Here we list 15 crystals that contain oxygen together with their net spin moment per atom and band gap on the k-point mesh. The values are results of r2SCAN calculations that we run in VASP 6.6.1. We relax the crystal structures with PBE+U before these calculations. Gaps under 0.1 eV are given as zero. The mean atomic mass is not a calculated result. It follows from the formula.

| crystal | net moment per atom (μB) | gap on the k-point mesh (eV) | mean atomic mass (u) |
|---|---|---|---|
| Ga2Co2Bi2O9 (Pbam) | 0.000 | 1.2 | 54.6 |
| Mn2FeB2O6 (Pnnm) | 0.000 | 1.1 | 25.8 |
| V2CuAgO4 (Cm) | 0.500 | 0.0 | 42.2 |
| Cd3FeGe2O8 (Pmc2_1) | 0.293 | 0.0 | 47.6 |
| CrFe3Ag3O8 (C2/m) | 0.123 | 0.0 | 44.7 |
| MnNiBi2O6 (P2_1/c) | 0.500 | 1.0 | 62.8 |
| Cs3VGe2O7 (C2/c) | 0.000 | 1.6 | 54.4 |
| Mn4Ir2O9 (P-3c1) | 1.067 | 0.0 | 49.9 |
| Nb2VO7 (Cm) | 0.100 | 0.0 | 34.9 |
| La3YMn2O8 (P4mm) | 0.000 | 0.4 | 53.1 |
| Ba4CaV5O15 (P4/m) | 0.200 | 0.0 | 43.4 |
| Ba2CrCoO5 (Ima2) | 0.000 | 0.7 | 51.7 |
| MnPt2O4 (spinel) | 0.432 | 0.0 | 72.7 |
| Ba2V3O9 (P2_1) | 0.071 | 0.5 | 40.8 |
| Sr2NbVO7 (Cmc2_1) | 0.000 | 2.0 | 39.2 |

In most cases, a larger net spin moment per atom goes together with a smaller band gap on the k-point mesh. Compare MnNiBi2O6 with Nb2VO7: MnNiBi2O6 has the larger net spin moment per atom, 0.500 μB against 0.100 μB, while its band gap on the k-point mesh of 1.0 eV is larger than the 0.0 eV of Nb2VO7. For the 5 crystals that contain manganese, the mean net spin moment per atom is 0.400 μB. For all others it is 0.129 μB.